Using SIESTA 5.4.2, the volume per atom and minimum direct gap were calculated at the PBEsol level for 10 crystals of space group Imm2, and the values are summarised in the following table. Mean atomic masses were computed from the chemical formulae and do not depend on the calculations.

<table>
<tr><th>crystal</th><th>mean atomic mass (u)</th><th>volume per atom (Å³)</th><th>minimum direct gap (eV)</th></tr>
<tr><td>Si9Ge5</td><td>44.0</td><td>21.34</td><td>0.3</td></tr>
<tr><td>AlGa2Sb3</td><td>88.6</td><td>29.17</td><td>0.5</td></tr>
<tr><td>Al2InSbAs2</td><td>73.4</td><td>26.78</td><td>0.5</td></tr>
<tr><td>Zn2CdHg2S5</td><td>80.5</td><td>22.86</td><td>0.7</td></tr>
<tr><td>B3SbP2</td><td>36.0</td><td>13.64</td><td>0.8</td></tr>
<tr><td>MgZnCdO3</td><td>41.7</td><td>13.32</td><td>0.8</td></tr>
<tr><td>Zn2CdSe2S</td><td>72.2</td><td>23.50</td><td>1.3</td></tr>
<tr><td>Al2InAs2P</td><td>58.3</td><td>23.89</td><td>1.4</td></tr>
<tr><td>K2TiBr2Cl4</td><td>47.5</td><td>26.08</td><td>1.4</td></tr>
<tr><td>ScAl2InO6</td><td>31.0</td><td>9.79</td><td>2.3</td></tr>
</table>

The largest volume per atom in the table is that of AlGa2Sb3 (29.17 Å³), and the smallest is that of ScAl2InO6 (9.79 Å³). In general, the mean atomic mass tends to be higher where the volume per atom is larger. K2TiBr2Cl4 and Zn2CdHg2S5 depart from this pattern: with 26.08 Å³ against 22.86 Å³, K2TiBr2Cl4 has the larger volume per atom, yet its mean atomic mass of 47.5 u is lower than the 80.5 u found for Zn2CdHg2S5.

Calculations of this kind do not show whether all of these crystals can be made, and some of them exist only on paper.